# Computed distance to the site's neighbours, substitution energy and change in volume per atom for point defects in crystals that contain oxygen

This table collects PBEsol results for the distance to the site's neighbours, substitution energy and change in volume per atom of 8 point defects in crystals that contain oxygen. I performed the calculations with Quantum ESPRESSO.

| crystal | crystal structure | defect | mean distance to neighbours (Å) | substitution energy (eV) | change in volume (%) |
|---|---|---|---|---|---|
| Sr2ZrTiO6 | I4/m | Nb-doped, cell of 40 atoms | 1.9982 | 2.00 | -0.70 |
| RhBO3 | R-3c | Pb-doped, cell of 40 atoms | 2.2813 | 0.77 | 4.78 |
| ZrTiPb2O6 | P4mm | Cu-doped, cell of 30 atoms | 1.9692 | 2.28 | 0.38 |
| CsO | Immm | S-doped, cell of 32 atoms | 1.6862 | 0.08 | 3.72 |
| LiIO3 | P6_3 | Pb-doped, cell of 30 atoms | 2.4463 | 4.47 | 11.69 |
| MgZnAl4O8 | F-43m | Pb-doped, cell of 28 atoms | 2.2519 | 7.83 | 6.52 |
| Zr3HfO8 | P-4m2 | Y-doped, cell of 48 atoms | 2.2453 | 2.28 | 0.93 |
| W3MoO12 | P4 | Nb-doped, cell of 32 atoms | 1.9222 | 0.18 | 4.55 |

Pb-doped MgZnAl4O8 shows the highest substitution energy in the table, 7.83 eV, while S-doped CsO shows the lowest, 0.08 eV. A higher substitution energy mostly goes along with a larger distance to the site's neighbours in this set. Compare Cu-doped ZrTiPb2O6 and Pb-doped RhBO3. The substitution energy of Cu-doped ZrTiPb2O6 is higher (2.28 eV against 0.77 eV), but its distance to the site's neighbours is smaller (1.9692 Å against 2.2813 Å), contrary to the tendency.